Calculations with PBE in GPAW 26.7.0 gave the density and density of states near the Fermi level of 10 crystals that contain niobium, which are collected in the table.

| crystal | density (g/cm³) | DOS within 0.2 eV of the Fermi level (states/eV per atom) |
|---|---|---|
| TaNb2CN2 (Immm) | 10.296 | 0.44 |
| NbP (P6_3/mmc) | 5.301 | 0.52 |
| Sc3NbN4 (Pm-3m) | 5.316 | 0.21 |
| NbAlRu2 (P4/mmm) | 9.039 | 0.32 |
| Ta2NbC3 (P-6m2) | 11.701 | 0.84 |
| Ta3NbC4 (Pmmm) | 12.652 | 0.32 |
| HfTa2Nb2C5 (Imm2) | 11.389 | 0.30 |
| NbAs (rock salt) | 7.625 | 0.92 |
| Sr2NbVO6 (P4/mmm) | 5.440 | 0.28 |
| Nb2C (CdI2 type) | 7.766 | 0.46 |

The highest density in the table is that of Ta3NbC4, at 12.652 g/cm³, and the lowest is that of NbP, at 5.301 g/cm³. The values of the density and of the density of states near the Fermi level appear unrelated in this table. The mean density is 11.509 g/cm³ among the 4 crystals that contain tantalum and 6.748 g/cm³ among the remainder.

Volumes from PBE tend to exceed measured values slightly, which makes the densities slightly low.